**Formation energy and minimum optical phonon frequency for a set of crystals of space group R-3m that contain selenium**

This table holds the formation energy and minimum optical phonon frequency that I calculated for 9 crystals of space group R-3m that contain selenium. The calculations were done with PET-MAD-S 1.6 in UPET.

```
crystal	formation energy (eV/atom)	min. optical phonon at Γ (cm⁻¹)
Hg2SeS	-0.09	-122.4
Ge4SeS3	-0.16	-135.7
Sn2TeSe	-0.34	-28.7
HgPb3Se4	-0.54	32.9
ZnCdSe2	-0.59	-25.6
Pb2TeSe	-0.60	34.8
Zn2SeS	-0.62	-71.0
Cd2SeS	-0.70	56.9
SrMgSe2	-1.89	119.1
```

The largest value of minimum optical phonon frequency in this set, 119.1 cm⁻¹, is that of SrMgSe2. The smallest, -135.7 cm⁻¹, is that of Ge4SeS3. Crystals with a higher minimum optical phonon frequency mostly have a lower formation energy. This does not hold for HgPb3Se4 and Zn2SeS. Although HgPb3Se4 has the higher minimum optical phonon frequency (32.9 cm⁻¹ against -71.0 cm⁻¹), its formation energy of -0.54 eV/atom is higher than that of Zn2SeS, -0.62 eV/atom. For the 4 crystals that contain sulfur, the minimum optical phonon frequency averages -68.0 cm⁻¹. For all other crystals in the table it averages 26.5 cm⁻¹. For the series Zn2SeS -71.0 cm⁻¹, Cd2SeS 56.9 cm⁻¹, Hg2SeS -122.4 cm⁻¹, in which one element moves down its group, I find that the minimum optical phonon frequency goes up at some steps and down at others. I record imaginary phonon frequencies in the table with a negative sign. Such a frequency means that the structure, as given, is not stable.